The following table brings together 14 zinc vacancies, with maximum shift of a host atom and outward shift of the neighbours for each, as calculated with PBE in the program GPAW.

```
crystal    crystal structure                                                                defect  max. shift of a host atom (Å)  mean outward shift of neighbours (Å)
ZnO                     Immm   Zn vacancy, −1% biaxial strain in the (110) plane, cell of 31 atoms                            0.2                                 0.153
Zr4ZnGeC2              P-6m2                                          Zn vacancy, cell of 31 atoms                            0.1                                -0.007
Zn2TeSe                 P3m1                           Zn vacancy (next to 4 Se), cell of 31 atoms                            0.1                                -0.049
ZnS                 wurtzite  Zn vacancy, −1% biaxial strain in the (0001) plane, cell of 35 atoms                            0.1                                -0.057
HfZn2            cubic Laves                                          Zn vacancy, cell of 23 atoms                            0.1                                -0.077
Zn2SeS                 P-4m2                                          Zn vacancy, cell of 31 atoms                            0.2                                -0.074
Cu2ZnSnS4                I-4                                          Zn vacancy, cell of 31 atoms                            0.1                                -0.047
ZnCdO2                  P3m1                            Zn vacancy (site 3 of 3), cell of 35 atoms                            0.7                                 0.548
LiZn3               P6_3/mmc                                          Zn vacancy, cell of 23 atoms                            0.1                                -0.021
MgZn2O3               P6_3mc                            Zn vacancy (site 1 of 2), cell of 35 atoms                            0.4                                 0.284
Zn2CdO3                 P3m1                            Zn vacancy (site 2 of 2), cell of 23 atoms                            0.2                                 0.218
Zn4SiSnO8              F-43m                                          Zn vacancy, cell of 27 atoms                            0.2                                 0.101
ZnCu3                  P-6m2                                          Zn vacancy, cell of 35 atoms                            0.1                                -0.043
Zn2HgS3               P6_3mc                            Zn vacancy (site 2 of 2), cell of 35 atoms                            0.2                                -0.021
```

The outward shift of the neighbours spans a range from -0.077 Å for the Zn vacancy in HfZn2 up to 0.548 Å for the Zn vacancy in ZnCdO2. In most cases, the crystals with the larger maximum shift of a host atom are also the ones with the larger outward shift of the neighbours.

Not every crystal follows suit. Although the Zn vacancy in Zn2SeS exceeds the Zn vacancy in Zr4ZnGeC2 in maximum shift of a host atom, with 0.2 Å against 0.1 Å, its outward shift of the neighbours of -0.074 Å is smaller than that of the Zn vacancy in Zr4ZnGeC2, which is -0.007 Å. Taken as a group, the 5 crystals that contain oxygen reach an average outward shift of the neighbours of 0.261 Å, whereas the rest average -0.044 Å.